# Films with (10-10) faces and their calculated density of states near the Fermi level and work function

This table contains the density of states near the Fermi level and work function of 6 films with (10-10) faces. All values were obtained from calculations with PBEsol in GPAW. Prior to these calculations, the crystal structures were relaxed with r2SCAN.

```
crystal         crystal structure    film  DOS within 0.2 eV of the Fermi level (states/eV per atom)  work function (eV)
TiMoC2(10-10)                R-3m   4.4 Å                                                       0.54                 4.4
NbS(10-10)              NiAs type   8.5 Å                                                       0.62                 4.4
ZrTi2N3(10-10)              P-3m1  10.6 Å                                                       0.49                 4.0
NbN(10-10)              NiAs type  12.8 Å                                                       0.45                 3.6
Zr2TaC3(10-10)              P-3m1   8.4 Å                                                       0.40                 3.7
BaAu5(10-10)               P6/mmm   8.0 Å                                                       0.60                 4.4
```

Of the crystals in the table, NbS(10-10) has the highest density of states near the Fermi level (0.62 states/eV per atom) and Zr2TaC3(10-10) the lowest (0.40 states/eV per atom). Crystals with a higher density of states near the Fermi level tend to have a larger work function as well, although the relation is not strict. The tendency does not hold for NbN(10-10) and Zr2TaC3(10-10). The density of states near the Fermi level is 0.45 states/eV per atom for NbN(10-10) and 0.40 states/eV per atom for Zr2TaC3(10-10), but the work function of NbN(10-10), 3.6 eV, is smaller than the 3.7 eV of Zr2TaC3(10-10).